Calculations with PBE in Quantum ESPRESSO gave the elastic constant C12 and shear modulus for 15 crystals that contain lead, which are tabulated below.

| crystal | structure | C12 (GPa) | shear modulus (GPa) |
|---|---|---|---|
| Pb4Se3S | Pm-3m | 14.14 | 27.30 |
| NbAlPb2O6 | P4/mmm | 106.49 | 97.04 |
| Y3PbC | Pm-3m | 32.84 | 59.49 |
| CaPb3 | Cu3Au type | 30.23 | 15.69 |
| Ca2PbF6 | P-3m1 | 53.13 | 28.99 |
| Ba2ZrPbO6 | P4/mmm | 85.69 | 75.43 |
| NaPb | CsCl type | 22.17 | 8.16 |
| PbCl2 | fluorite | 22.85 | 11.14 |
| BaPbO2 | P4/mmm | 57.16 | 37.58 |
| Ti2SnPbO6 | P4mm | 33.33 | 36.78 |
| CsPbBrCl2 | P4/mmm | 8.41 | 8.86 |
| LiPbI3 | cubic perovskite | 4.10 | 5.07 |
| SiPbC2 | I-42d | 84.97 | 108.41 |
| SrHf2PbO6 | P4/mmm | 80.28 | 91.14 |
| SiPbO4 | F-43m | 79.65 | 6.20 |

The extremes of the shear modulus were 108.41 GPa for SiPbC2 and 5.07 GPa for LiPbI3. The elastic constant C12 tended to rise with the shear modulus. Against this tendency, the shear modulus of Pb4Se3S (27.30 GPa) exceeded that of SiPbO4 (6.20 GPa), while the elastic constant C12 of Pb4Se3S, at 14.14 GPa, was lower than that of SiPbO4, at 79.65 GPa.